## Results for crystals that contain niobium: quasiparticle mass enhancement and maximum lasting d-shell moment

We calculated the quasiparticle mass enhancement and maximum lasting d-shell moment of 7 crystals that contain niobium with PBEsol+DMFT, using w2dynamics 1.1.5 on the bands of Quantum ESPRESSO 7.5. The values are collected below. All calculations start from structures relaxed with r2SCAN+D3(BJ). DMFT describes the paramagnet at 600 K. Unlike the other columns, the mean atomic mass needs no calculation and follows from the formula.

| crystal | structure | mean atomic mass (u) | mass enhancement | max. lasting moment of a d shell (μB) |
|---|---|---|---|---|
| NbBSe | R-3m | 60.9 | 1.05 | 0.073 |
| NbW2MoS8 | Pmm2 | 67.8 | 1.09 | 0.120 |
| NbS2 | CdI2 type | 52.3 | 1.12 | 0.149 |
| Nb2WS6 | P-6m2 | 62.4 | 1.15 | 0.225 |
| NbSnS4 | P2/m | 56.6 | 1.14 | 0.226 |
| HfNb2Te6 | P-31m | 125.5 | 1.15 | 0.252 |
| Hf2NbTe6 | P-31m | 135.1 | 1.18 | 0.407 |

Across the table the quasiparticle mass enhancement ranges from 1.05 for NbBSe to 1.18 for Hf2NbTe6. There is a general tendency for the maximum lasting d-shell moment to be larger in crystals where the quasiparticle mass enhancement is larger. Nb2WS6 goes against this tendency. Its quasiparticle mass enhancement is larger than that of NbSnS4 (1.15 against 1.14), yet its maximum lasting d-shell moment is smaller (0.225 μB against 0.226 μB).